# Log entry: work function and density of states near the Fermi level of films that contain selenium

The table holds 19 films that contain selenium with their work function and density of states near the Fermi level, all calculated with PBEsol using VASP.

\begin{tabular}{lrrrr}
\hline
crystal & crystal structure & film & work function (eV) & DOS within 0.2 eV of the Fermi level (states/eV per atom) \\
\hline
CrFeTeSe(11-20) & P3m1 & 3.9 Å & 4.385 & 1.138 \\
VSe(10-10) & NiAs type & 15.8 Å & 4.584 & 1.068 \\
CoSe(10-10) & NiAs type & 12.3 Å & 4.922 & 0.860 \\
NbPSe(100) & Immm & 3.4 Å & 4.346 & 0.836 \\
Ni3Se4(001) & C2/m & 5.3 Å & 5.173 & 0.827 \\
Ni2SeS(11-20) & P-6m2 & 5.3 Å & 5.040 & 0.753 \\
Ti4ZnAs4Se(001) & I4/mmm & 10.1 Å & 4.345 & 0.745 \\
Ni3SeS2(001) & – & 14 Å, Se at the surface & 4.657 & 0.736 \\
TlAuSe2(100) & I-4m2 & 5.5 Å & 4.883 & 0.717 \\
Ti9Se2O7(10-11) & – & 7 Å, Se at the surface & 4.479 & 0.703 \\
HfSe(11-20) & – & 9 Å, Se at the surface & 3.603 & 0.640 \\
TaPbSe2(11-20) & P-6m2 & 5.1 Å & 4.470 & 0.572 \\
V2CoSe4(010) & C2/m & 5.0 Å & 4.993 & 0.568 \\
Hf5Se3O2(11-20) & – & 9 Å, O at the surface & 4.333 & 0.548 \\
Ni3TeSe2(11-20) & – & 10 Å, Te at the surface & 4.590 & 0.532 \\
Pd4As4TeSe3(110) & – & 9 Å, Te at the surface & 4.790 & 0.473 \\
YSe(001) & rock salt & 14.2 Å & 2.768 & 0.445 \\
TaNbSe8(100) & P422 & 5.9 Å & 4.468 & 0.362 \\
InAgSe2(11-20) & R-3m & 9.9 Å & 4.730 & 0.347 \\
\hline
\end{tabular}

Of all rows, CrFeTeSe(11-20) shows the highest density of states near the Fermi level, at 1.138 states/eV per atom. The lowest density of states near the Fermi level belongs to InAgSe2(11-20), at 0.347 states/eV per atom. The work function does not follow the density of states near the Fermi level in any obvious way here.